We calculated the density and mean nearest-neighbour distance of 10 crystals that contain oxygen with PET-OMat-S, using UPET 0.3.1, and list them in the table. Unlike the other columns, the mean atomic mass is not calculated but taken from the chemical formula.

<table>
<tr><th>crystal</th><th>density (g/cm³)</th><th>mean atomic mass (u)</th><th>mean nearest-neighbour distance (Å)</th></tr>
<tr><td>ZnSiO3 (Imm2)</td><td>5.194</td><td>28.3</td><td>1.8501</td></tr>
<tr><td>GaFe3O6 (R3)</td><td>5.285</td><td>33.3</td><td>1.9772</td></tr>
<tr><td>ZnCuO2 (P3m1)</td><td>5.538</td><td>40.2</td><td>1.9691</td></tr>
<tr><td>HfTi2MoO8 (P2)</td><td>5.404</td><td>41.5</td><td>1.9648</td></tr>
<tr><td>HfCdSi2O7 (C2)</td><td>5.517</td><td>41.7</td><td>1.7323</td></tr>
<tr><td>TeO2 (rutile)</td><td>5.979</td><td>53.2</td><td>2.1875</td></tr>
<tr><td>KLaFeBiO6 (F-43m)</td><td>6.511</td><td>53.9</td><td>2.1853</td></tr>
<tr><td>YTaO4 (P-4m2)</td><td>7.922</td><td>55.6</td><td>2.1058</td></tr>
<tr><td>TiAlBi2O6 (P4/mmm)</td><td>8.309</td><td>58.9</td><td>2.0706</td></tr>
<tr><td>Hf3N2O3 (Cmcm)</td><td>9.021</td><td>76.4</td><td>2.0927</td></tr>
</table>

At 9.021 g/cm³, the density of Hf3N2O3 is the highest in the table. At the other end stands ZnSiO3, whose density of 5.194 g/cm³ is the lowest. The mean atomic mass and the density largely go together: a higher mean atomic mass usually comes with a higher density. HfTi2MoO8 and ZnCuO2 provide a counterexample. The mean atomic mass of HfTi2MoO8 is higher (41.5 u against 40.2 u), but the density of HfTi2MoO8 is lower (5.404 g/cm³ against 5.538 g/cm³).